# Calculated effective hole masses for crystals that contain caesium

The table below lists the effective hole masses of 9 crystals that contain caesium, as calculated with PBE in SIESTA 5.4.2. All structures were first relaxed with PBEsol, and the calculations were then performed on them. The mean atomic mass is not a result of the calculations. It follows directly from the chemical formula.

```
crystal,mean atomic mass (u),hole mass (mₑ)
Cs4ZrHfIBr11 (Cm),100,1.2
CsKScAgCl6 (P4/nmm),54,0.8
CsRbPb2IBr2Cl3 (Pmm2),103,0.2
Cs2Pb2IBr2Cl3 (Pmm2),107,0.2
CsLiTaNbO6 (R3m),51,1.7
Cs2CdPbBr3Cl3 (R-3m),93,0.6
CsInO2 (P6_3/mmc),70,0.9
Cs2CdPbBr3Cl3 (R3m),93,0.6
CsLuS2 (R-3m),93,0.5
```

The effective hole mass and the mean atomic mass tend to move in opposite directions: where the effective hole mass is larger, the mean atomic mass is usually lower. An exception is Cs4ZrHfIBr11. Its effective hole mass of 1.2 mₑ exceeds the 0.8 mₑ of CsKScAgCl6, but its mean atomic mass, 100 u, is higher than that of CsKScAgCl6, 54 u. A mean effective hole mass of 0.4 mₑ is found for the 4 crystals that contain lead, compared with 1.0 mₑ for the rest.